For 9 sheets that contain tellurium, the density of states near the Fermi level and work function were calculated with LDA in SIESTA. The values are given below. Prior to these calculations, all structures had been relaxed with PBE+D3(BJ).

| crystal | form | DOS within 0.2 eV of the Fermi level (states/eV per atom) | work function (eV) |
|---|---|---|---|
| In2Te3 | single layer | 0.4 | 5.45 |
| ZrHf2TeS5 | single layer | 0.1 | 5.28 |
| TaTe2 | 4 layers | 0.8 | 5.24 |
| HfTeSe | 2 layers | 0.2 | 5.20 |
| WMoTe2S2 | single layer | 0.3 | 5.14 |
| ZrTe2 | 2 layers | 0.3 | 5.11 |
| HfTe2 | 2 layers | 0.3 | 5.00 |
| ZrHfTe2S2 | 2 layers | 0.2 | 4.99 |
| HfTaTe2S2 | 2 layers | 0.5 | 4.91 |

The work function ranges from 4.91 eV for HfTaTe2S2 to 5.45 eV for In2Te3. No tendency linking the work function to the density of states near the Fermi level can be made out from these values. Mean work function: 5.08 eV for the 5 crystals that contain hafnium, 5.24 eV for all others.